**Survey of band gaps in crystals that contain chlorine**

This table brings together the band gaps of 10 crystals that contain chlorine. The numbers come from calculations with PW91 in FLEUR. The geometries used here come from an earlier relaxation with PBE. Unlike the other columns, the mean atomic mass is taken straight from the formula.

| crystal | band gap (eV) | mean atomic mass (u) |
|---|---|---|
| KCl (rock salt) | 5.1 | 37 |
| CsRbCl2 (P4/mmm) | 4.9 | 72 |
| Cs2LaAgCl6 (Fm-3m) | 3.6 | 73 |
| Mg4PCl5 (P-62m) | 2.7 | 31 |
| Cs2SnCl6 (Fm-3m) | 2.6 | 66 |
| Cs2GeCl6 (Fm-3m) | 2.2 | 61 |
| Cs2PdCl4 (P4/mmm) | 1.7 | 73 |
| K2AgSbCl6 (Fm-3m) | 1.3 | 52 |
| LuBe2N2Cl (P-6m2) | 1.0 | 43 |
| KGeAsCl2 (P-6m2) | 0.0 | 52 |

KCl stands out with the largest band gap in the table (5.1 eV), and KGeAsCl2 has the smallest band gap (0.0 eV). In this table, the mean atomic mass and the band gap show no clear relation to each other.